This table reports calculated density and mean nearest-neighbour distance for 14 crystals of three elements. All values come from PBEsol calculations performed in SIESTA 5.4.2.

| crystal | density (g/cm³) | mean nearest-neighbour distance (Å) |
|---|---|---|
| YB5C (P4mm) | 3.84 | 1.76 |
| MgZnO2 (Cmmm) | 4.06 | 1.95 |
| GaSb2P3 (I-4m2) | 4.47 | 2.52 |
| Si7Ge2Sn7 (P3m1) | 4.57 | 2.54 |
| ZrSnO4 (I-4m2) | 5.25 | 2.07 |
| Ga2InAs3 (Imm2) | 5.34 | 2.49 |
| Li2CdSb (Heusler) | 5.48 | 2.90 |
| ZnGeN2 (Pna2_1) | 6.03 | 1.91 |
| Cu3SbP (P-6m2) | 6.16 | 2.27 |
| SrRuO3 (Cmcm) | 6.62 | 2.09 |
| Mg3Cu2Ag3 (C222) | 6.80 | 2.72 |
| LiY2Pt (Heusler) | 7.50 | 3.01 |
| MgCu4Sn (F-43m) | 7.78 | 2.60 |
| SnPb4Te5 (C2/m) | 7.88 | 3.20 |

Among the crystals in the table, SnPb4Te5 has the highest density, at 7.88 g/cm³, and YB5C has the lowest density, at 3.84 g/cm³. The data suggest a general tendency: where the density is higher, the mean nearest-neighbour distance is usually larger too. An exception is ZnGeN2. Its density (6.03 g/cm³) is higher than that of GaSb2P3 (4.47 g/cm³), yet its mean nearest-neighbour distance, 1.91 Å, is smaller than the 2.52 Å of GaSb2P3. The mean density is 6.91 g/cm³ for the 3 entries that contain copper and 5.55 g/cm³ for all other entries. Although MgCu4Sn and SnPb4Te5 are close in density, at 7.78 g/cm³ and 7.88 g/cm³, their mean nearest-neighbour distance differs markedly, being 2.60 Å and 3.20 Å respectively.